Results for crystals that contain tin: formation energy and Debye temperature

Listed below are 6 crystals that contain tin with their formation energy and Debye temperature. All values were calculated with PBEsol, using VASP 6.6.1.

| crystal | formation energy (eV/atom) | elastic Debye temperature (K) |
|---|---|---|
| Ce2SnO6 (P-3m1) | -2.84 | 445.35 |
| Mg4TiSnO8 (P2/m) | -2.64 | 683.18 |
| KSnF3 (cubic perovskite) | -2.39 | 246.33 |
| SnSiO3 (R-3) | -2.27 | 395.86 |
| Sn4TeSeS6 (R3m) | -0.36 | 246.02 |
| SiSn3 (P-4m2) | 0.10 | 241.47 |

The lowest formation energy is that of Ce2SnO6, -2.84 eV/atom. The highest is that of SiSn3, 0.10 eV/atom. A higher formation energy tends to go with a lower Debye temperature, though not in every case.

One exception: Mg4TiSnO8 has a higher formation energy than Ce2SnO6, -2.64 eV/atom against -2.84 eV/atom, but a higher Debye temperature, 683.18 K against 445.35 K. The 3 crystals that contain oxygen have a mean formation energy of -2.58 eV/atom. The others average -0.88 eV/atom.